Calculations with PBEsol in the unnamed plane-wave code give the density, density of states near the Fermi level and net spin moment per atom for the 9 crystals that contain palladium in the table below. We include the mean atomic mass for reference. It comes from the chemical formula, not from the calculations.

| crystal | structure | density (g/cm³) | mean atomic mass (u) | DOS within 0.2 eV of the Fermi level (states/eV per atom) | net moment per atom (μB) |
|---|---|---|---|---|---|
| MnPdSb | half-Heusler | 8.195 | 94.37 | 0.3 | 1.35 |
| In2Co3Pd3Bi2 | Pmm2 | 10.735 | 114.37 | 0.8 | 0.26 |
| Fe3CoNiPd | Cm | 9.318 | 65.26 | 0.8 | 1.73 |
| MnCoNiPd | Pmm2 | 9.500 | 69.75 | 0.9 | 1.55 |
| In2Co3Pd3Sn2 | Pmm2 | 9.491 | 96.31 | 0.9 | 0.25 |
| CoNiPd2 | Pmm2 | 10.819 | 82.62 | 1.1 | 0.80 |
| Co2Ni2PdPt | P3m1 | 12.195 | 89.46 | 1.2 | 0.93 |
| CoNi3Pd4 | R3m | 10.783 | 82.59 | 1.4 | 0.65 |
| NiPd | I4_1/amd | 10.851 | 82.56 | 1.6 | 0.52 |

There is a tendency for the density of states near the Fermi level and the density to rise together: crystals with a higher density of states near the Fermi level usually have a higher density. In2Co3Pd3Sn2 and In2Co3Pd3Bi2 go against the tendency. Although the density of states near the Fermi level of In2Co3Pd3Sn2 is higher (0.9 states/eV per atom versus 0.8 states/eV per atom), its density is lower than that of In2Co3Pd3Bi2 (9.491 g/cm³ versus 10.735 g/cm³). Of the crystals in the table, 6 contain nickel. Their mean density of states near the Fermi level is 1.2 states/eV per atom, while that of the others is 0.7 states/eV per atom.